Maximum atomic spin moment and volume per atom of crystals that contain germanium

The table lists the maximum atomic spin moment and volume per atom of 17 crystals that contain germanium, calculated with PBE in VASP. The mean atomic mass is not a calculated result. It follows directly from the formula.

| crystal | max. spin moment of an atom (μB) | volume per atom (Å³) | mean atomic mass (u) |
|---|---|---|---|
| LuCoGe (Pnma) | 0.0 | 16.67 | 102.2 |
| Mn4Fe8SiGe3 (R-3m) | 2.6 | 11.37 | 57.0 |
| TiCo6Ge6 (P6/mmm) | 0.0 | 13.00 | 64.4 |
| LaV2SiGe (Imma) | 0.0 | 19.21 | 68.3 |
| Lu2NiPdGe2 (Pmmn) | 0.0 | 17.89 | 110.1 |
| MnGe (P2_13) | 2.2 | 13.47 | 63.8 |
| Mn2Ni2SiGe (Pmc2_1) | 2.9 | 12.47 | 54.7 |
| Rb4Co7Ge2 (R-3m) | 1.8 | 24.84 | 69.2 |
| InFe2Co4Ge (P4/nmm) | 2.9 | 12.59 | 66.9 |
| LuNiCuGe2 (P4/nmm) | 0.0 | 16.31 | 88.5 |
| Sr2Co2Ge (Fdd2) | 0.8 | 22.03 | 73.1 |
| CrRhGe (Ima2) | 3.1 | 14.80 | 75.8 |
| ScV5Ge5 (C2/m) | 0.0 | 14.86 | 60.3 |
| Zr3Mn3SiGe2 (P-62m) | 2.7 | 16.40 | 68.0 |
| Mn21Ge2C6 (Fm-3m) | 1.6 | 9.88 | 47.3 |
| Hf2V3Ge (P6_3/mmc) | 0.0 | 16.52 | 97.1 |
| Cu2GeO4 (I4_1/amd) | 0.5 | 11.81 | 37.7 |

Crystals with a larger volume per atom mostly have a higher mean atomic mass as well. LaV2SiGe and LuNiCuGe2 go against this tendency. LaV2SiGe has the larger volume per atom (19.21 Å³ against 16.31 Å³), yet its mean atomic mass is lower: 68.3 u against 88.5 u. Rb4Co7Ge2 is another exception: it has the larger volume per atom (24.84 Å³ against 16.67 Å³ for LuCoGe), yet its mean atomic mass is lower (69.2 u against 102.2 u). The volume per atom ranges from 9.88 Å³ for Mn21Ge2C6 to 24.84 Å³ for Rb4Co7Ge2. Similar volumes per atom do not guarantee similar mean atomic masses: LuCoGe has 16.67 Å³ and 102.2 u, Zr3Mn3SiGe2 has 16.40 Å³ and 68.0 u.

Not all of these crystals are necessarily possible to make, and calculations of this kind cannot decide this. Some exist only on paper.